Calculated work function and density of states near the Fermi level for films that contain platinum

The table below lists the work function and density of states near the Fermi level of 10 films that contain platinum, calculated with rev-vdW-DF2 in VASP. All calculations started from structures that had been relaxed with PBEsol.

```
crystal	crystal structure	film	work function (eV)	DOS within 0.2 eV of the Fermi level (states/eV per atom)
Y3Ga3Au2Pt4(10-10)	–	11 Å, Au at the surface	3.925	0.561
YGaPt2(10-10)	–	11 Å, Pt at the surface	3.953	0.484
PtSn4(001)	Ccce	12.8 Å	4.432	0.470
PdPtSiGe(100)	Pmn2_1	5.4 Å	4.845	0.455
MnFeNiPt(110)	P4mm	11.4 Å	4.906	0.841
PtIrSi2(010)	Pmc2_1	18.1 Å	4.923	0.175
Co3Ni2Pt(001)	–	10 Å, Co at the surface	4.975	1.338
CoPtSi4(11-20)	R-3m	7.7 Å	5.217	0.416
NiPt(110)	P4/mmm	17.1 Å	5.589	1.619
Al3Pt2Ir5(110)	–	11 Å, Pt at the surface	5.893	0.556
```

Sorting the crystals by density of states near the Fermi level did not bring the work function into any clear order.